The table below lists the net spin moment per atom and maximum atomic orbital moment of 6 films with (0001) faces. All values were calculated with PBEsol+SOC in VASP 6.6.1. Each crystal structure had first been relaxed using PBEsol.

\begin{tabular}{lrrrr}
\hline
crystal & crystal structure & film & net moment per atom (μB) & max. orbital moment of an atom (μB) \\
\hline
CoNiPt(0001) & – & 12 Å, Pt at the surface & 0.874 & 0.081 \\
FeCoNi(0001) & – & 12 Å, Fe at the surface & 1.553 & 0.079 \\
Co(0001) & – & 10 Å, Co at the surface & 1.594 & 0.076 \\
CoNi2(0001) & P-3m1 & 18.0 Å & 1.012 & 0.074 \\
CoNiCu(0001) & – & 12 Å, Cu at the surface & 0.743 & 0.072 \\
Co3Ir2(0001) & – & 10 Å, Ir at the surface & 1.049 & 0.070 \\
\hline
\end{tabular}

The maximum atomic orbital moment does not follow the net spin moment per atom in any evident way. The maximum atomic orbital moment ranges from 0.070 μB for Co3Ir2(0001) to 0.081 μB for CoNiPt(0001).